Each row of the table is one of 8 crystals of space group P2/m that contain oxygen, with its static permittivity and lattice parameter b as obtained from PBE calculations in VASP 6.6.1.

| crystal | static relative permittivity | b (Å) |
|---|---|---|
| AlGaCu2O4 | 10.1 | 2.9492 |
| ScInCu2O4 | 12.0 | 3.3028 |
| Mg7ZnO8 | 12.2 | 3.0127 |
| ScAlCu2O4 | 12.5 | 3.0653 |
| Mg5ZnO6 | 12.7 | 3.0161 |
| ScGaCu2O4 | 13.2 | 3.1425 |
| Ca4SnPbO8 | 14.3 | 3.3628 |
| Ba4SnPbO8 | 19.9 | 3.5729 |

As a general tendency, the static permittivity and the lattice parameter b rise together: crystals whose static permittivity is higher usually have a larger lattice parameter b. One exception is Mg5ZnO6 compared with ScInCu2O4: its static permittivity is higher, 12.7 against 12.0, but its lattice parameter b of 3.0161 Å is smaller than the 3.3028 Å of ScInCu2O4.